The table below lists the maximum atomic spin moment and gap between filled and empty levels of 15 point defects in crystals that contain titanium, all calculated with HSEsol in the unnamed plane-wave code. Before the calculations, the structures were relaxed with a different method, PBEsol.

```
crystal,crystal structure,defect,max. spin moment of an atom (μB),gap between filled and empty levels (eV)
TiNi4SiO8,F-43m,"Bi-doped, cell of 28 atoms",1.698,0.353
BaSrTi2O6,R3m,"Ti vacancy (site 1 of 2), cell of 29 atoms",0.609,0.000
TiO2,I4_1/amd,"Ti vacancy, cell of 29 atoms",0.638,0.000
La2TiBiO6,R3,"Zr-doped, cell of 40 atoms",0.117,1.461
ZrHf2TiO8,P-42m,"Ta-doped, cell of 48 atoms",0.360,0.847
ZrHfTiGeO8,I-4,"Nb-doped, cell of 48 atoms",0.552,1.890
Sr2HfTiO6,I4/m,"Sr vacancy, cell of 39 atoms",0.126,0.000
ZrTiPb2O6,Pmm2,"Ti-on-Pb antisite, cell of 30 atoms",0.754,1.191
TiPtGe,half-Heusler,"Ti-on-Pt antisite, cell of 48 atoms",1.107,0.000
Ba2TiSnO6,Amm2,"Ba vacancy, cell of 29 atoms",0.233,0.000
SrTiO3,P4/mmm,"25% V, +1.5% biaxial strain in the (001) plane",0.758,1.831
BaTiO3,P4mm,"O vacancy (next to 1 Ti), cell of 29 atoms",0.195,0.000
Ti2SnO6,C2,"Sb-doped, cell of 36 atoms",0.161,1.187
HfTiO4,Pc,"Ti vacancy, cell of 23 atoms",0.762,0.884
ZrTiO4,Pmc2_1,"N-doped, cell of 24 atoms",0.595,2.010
```

Across this set, knowing the maximum atomic spin moment of a crystal says little about its gap between filled and empty levels. SrTiO3 with 25% V and the Ti vacancy in HfTiO4 have nearly the same maximum atomic spin moment (0.758 μB and 0.762 μB), yet their gap between filled and empty levels differs clearly, 1.831 eV against 0.884 eV.